The density of states near the Fermi level, lattice parameter c and elastic constant C33 of crystals of the CdI2 type

The following table gives the calculated density of states near the Fermi level, lattice parameter c and elastic constant C33 of 6 crystals of the CdI2 type. The calculations were carried out with r2SCAN+D3(BJ) in VASP.

```
crystal  DOS within 0.2 eV of the Fermi level (states/eV per atom)   c (Å)  C33 (GPa)
HfTe2                                                        0.158  6.7549       33.0
PtSe2                                                        0.158  5.2134       22.4
ZrTe2                                                        0.222  6.7057       36.2
TiSe2                                                        0.229  6.0342       40.5
TiTe2                                                        0.419  6.5433       41.4
TaS2                                                         0.500  5.9164       51.3
```

The elastic constant C33 and the density of states near the Fermi level are broadly related in the same sense, a higher elastic constant C33 usually going with a higher density of states near the Fermi level. Among the crystals listed, TaS2 has the highest elastic constant C33, at 51.3 GPa, whereas the lowest elastic constant C33, 22.4 GPa, belongs to PtSe2.